### Calculated effective hole mass, volume per atom, elastic constant C11 and longitudinal speed of sound of crystals of three elements

Below are the effective hole mass, volume per atom, elastic constant C11 and longitudinal speed of sound of 9 crystals of three elements. All values come from calculations with PBEsol in VASP.

| crystal | hole mass (mₑ) | volume per atom (Å³) | C11 (GPa) | longitudinal speed of sound (km/s) |
|---|---|---|---|---|
| Lu2Si2O7 (Fd-3m) | 1.3 | 9.80 | 456 | 7.422 |
| RbLuTe2 (R-3m) | 0.3 | 34.88 | 58 | 3.024 |
| CsMgBi (P4/nmm) | 0.4 | 37.39 | 42 | 2.430 |
| Mg4TiN4 (P-43m) | 1.2 | 12.34 | 251 | 8.932 |
| Ga3AlN4 (P-43m) | 0.5 | 11.14 | 275 | 7.862 |
| LiSbSe2 (R-3m) | 0.7 | 22.40 | 91 | 3.852 |
| AlIn3P4 (P-43m) | 0.2 | 24.03 | 102 | 5.261 |
| TiRuTe (half-Heusler) | 0.6 | 18.57 | 241 | 5.403 |
| Mg3HgSe4 (P-43m) | 0.4 | 26.80 | 59 | 3.861 |

The elastic constant C11 and the volume per atom tend to move in opposite directions: crystals with a higher elastic constant C11 mostly show a smaller volume per atom. Compare AlIn3P4 and LiSbSe2. Although the elastic constant C11 of AlIn3P4 is higher (102 GPa against 91 GPa), its volume per atom (24.03 Å³) is larger than the 22.40 Å³ of LiSbSe2.